Product of resistivity and mean free path, basal-plane Drude plasma energy and elastic constant C11 of crystals that contain copper from calculation

The table lists 13 crystals that contain copper with their product of resistivity and mean free path, basal-plane Drude plasma energy and elastic constant C11, calculated with PBEsol in the unnamed plane-wave code.

| crystal | structure | resistivity × mean free path (×10⁻¹⁶ Ω m²) | basal-plane Drude plasma energy (eV) | C11 (GPa) |
|---|---|---|---|---|
| Cu2AgPt | I-4m2 | 9.42 | 6.55 | 194.5 |
| CuAuSn2 | P-3m1 | 9.77 | 8.22 | 122.5 |
| Ti3Cu2 | I4/mmm | 9.13 | 4.46 | 185.8 |
| CuAgSi | P6_3/mmc | 10.24 | 6.23 | 190.4 |
| TiCuAg | P3m1 | 9.25 | 5.29 | 173.7 |
| NaCuSi | P6_3/mmc | 8.51 | 7.67 | 80.7 |
| Cu2AuSn | P3m1 | 8.25 | 8.39 | 115.4 |
| AlCuAg | P3m1 | 9.07 | 7.36 | 173.3 |
| In2CuAg | P3m1 | 9.02 | 8.26 | 74.5 |
| AlCuPt2 | I-4m2 | 10.63 | 4.79 | 247.8 |
| TaAlCuAg | P4mm | 14.69 | 5.21 | 266.9 |
| Al2CuAg | P3m1 | 11.13 | 6.91 | 146.8 |
| Ti3Cu2Mo | P4/mmm | 9.08 | 4.41 | 213.2 |

The highest elastic constant C11 belongs to TaAlCuAg, at 266.9 GPa. The lowest belongs to In2CuAg, at 74.5 GPa. The basal-plane Drude plasma energy and the elastic constant C11 tend to move in opposite directions: a higher basal-plane Drude plasma energy usually means a lower elastic constant C11.

For Cu2AgPt and Ti3Cu2, the basal-plane Drude plasma energy is 6.55 eV and 4.46 eV, and the elastic constant C11 is 194.5 GPa and 185.8 GPa. Here the crystal with the higher basal-plane Drude plasma energy has the higher elastic constant C11, against the tendency. The basal-plane Drude plasma energy is 5.29 eV for TiCuAg and 5.21 eV for TaAlCuAg, nearly the same. The elastic constant C11, however, is 173.7 GPa for TiCuAg and 266.9 GPa for TaAlCuAg.